The table lists effective electron mass and density for 10 crystals of space group Cmcm that contain oxygen, calculated with PBEsol in VASP.

```
crystal,electron mass (mₑ),density (g/cm³)
ZrAl2O5,1.494,4.2
LaY2TaO7,1.760,6.9
VZnO3,1.494,3.9
NaICl2O2,0.947,3.3
SrLi2TaNbO7,0.414,5.7
PbZrO3,0.303,8.2
SrBiIO2,0.538,6.7
YBiSeO2,0.543,7.7
NaAuO2,0.734,7.0
Ca4SbPO,0.244,3.4
```

Knowing the density of an entry says little about its effective electron mass in this table.